The table covers 12 crystals of space group Cm. Its columns give the density and mean nearest-neighbour distance, as calculated with PET-MAD-S 1.6 in UPET. The column for mean atomic mass is taken from the formula of each crystal. It is not a calculated result.

```
crystal       density (g/cm³)  mean nearest-neighbour distance (Å)  mean atomic mass (u)
Sc2Ge2Te3Se2            5.267                               2.7280                    86
AlIn2B3As6              5.257                               2.2025                    62
AlGa2InSb4              5.219                               2.6831                    96
Si2Sn                   3.923                               2.4333                    58
Si2GeC                  3.878                               2.0587                    35
Ta2Nb3CN4              10.705                               2.2110                    71
Si7Ge4Sn3               4.212                               2.4305                    60
Zn2Sn2Te3Se             6.191                               2.7446                   104
Si8GeC3                 2.893                               1.9476                    28
GaIn2N3                 6.717                               2.0336                    57
In3BN4                  6.580                               1.8527                    51
In2B2AsN3               6.005                               1.7460                    46
```

Most crystals with a higher mean atomic mass also show a larger mean nearest-neighbour distance. The tendency does not hold for AlIn2B3As6 and Si2Sn. The mean atomic mass of AlIn2B3As6 is higher: 62 u against 58 u. But its mean nearest-neighbour distance is smaller: 2.2025 Å against 2.4333 Å. In3BN4 is another exception. Its mean atomic mass of 51 u is higher than that of Si2GeC (35 u), yet its mean nearest-neighbour distance of 1.8527 Å is smaller than the 2.0587 Å of Si2GeC. Of the crystals in the table, Zn2Sn2Te3Se has the largest mean nearest-neighbour distance, at 2.7446 Å. In2B2AsN3 has the smallest, at 1.7460 Å.